## Computed density, lattice parameter a and density of states near the Fermi level for crystals of the CsCl type

This entry records the density, lattice parameter a and density of states near the Fermi level of 10 crystals of the CsCl type. The values came from WC calculations run in GPAW 26.7.0.

| crystal | density (g/cm³) | a (Å) | DOS within 0.2 eV of the Fermi level (states/eV per atom) |
|---|---|---|---|
| YMg | 3.5 | 3.76 | 1.2 |
| AuSn | 12.3 | 3.49 | 0.4 |
| CoPb | 12.9 | 3.25 | 0.8 |
| HfOs | 18.1 | 3.23 | 0.2 |
| HfCu | 12.2 | 3.20 | 1.5 |
| MgPd | 6.9 | 3.15 | 0.4 |
| TiRh | 8.6 | 3.08 | 1.4 |
| MnRu | 10.0 | 2.96 | 0.6 |
| FeRu | 10.4 | 2.93 | 1.3 |
| CoGe | 9.0 | 2.89 | 0.8 |

Of the crystals in the table, YMg had the largest lattice parameter a (3.76 Å) and CoGe the smallest lattice parameter a (2.89 Å). In this table, knowing the lattice parameter a of a crystal said little about its density of states near the Fermi level. Although the lattice parameter a was almost equal for CoPb and HfOs (3.25 Å, 3.23 Å), the density of states near the Fermi level was 0.8 states/eV per atom for CoPb and 0.2 states/eV per atom for HfOs.